For 8 point defects in crystals that contain manganese, the maximum atomic spin moment and maximum gap near the Fermi level were computed at the PBE level with VASP 6.6.1. The table gives the results.

```
crystal	crystal structure	defect	max. spin moment of an atom (μB)	max. gap near the Fermi level (eV)
Ti2MnNiO6	R3	Mn-on-Ni antisite, cell of 40 atoms	4.3	0.374
NaMnAs	P4/nmm	Mg-doped, cell of 24 atoms	3.7	0.390
MnCr2O4	spinel	Cr-on-Mn antisite, cell of 28 atoms	4.2	0.411
MnO	R-3m	O vacancy, +4.5% biaxial strain in the (0001) plane, cell of 31 atoms	4.3	0.474
Mn2TeSe	Cm	Te vacancy, cell of 31 atoms	4.2	0.752
TiMnO3	R-3	In-doped, cell of 40 atoms	4.3	0.998
MnBr2	–	8.33% Li, sheet	4.4	1.519
Na4Li2MnCl8	I4/mmm	far pair of Br dopants, cell of 30 atoms	4.5	2.426
```

As the maximum atomic spin moment grows, the maximum gap near the Fermi level tends to grow with it, though not in every case. The Mn-on-Ni antisite in Ti2MnNiO6 and the Te vacancy in Mn2TeSe go against this tendency. The Mn-on-Ni antisite in Ti2MnNiO6 has the larger maximum atomic spin moment (4.3 μB against 4.2 μB), yet its maximum gap near the Fermi level, 0.374 eV, is smaller than that of the Te vacancy in Mn2TeSe, 0.752 eV. Of all entries, Na4Li2MnCl8 (far pair of Br dopants) has the largest maximum atomic spin moment, 4.5 μB, and Mg-doped NaMnAs the smallest, 3.7 μB.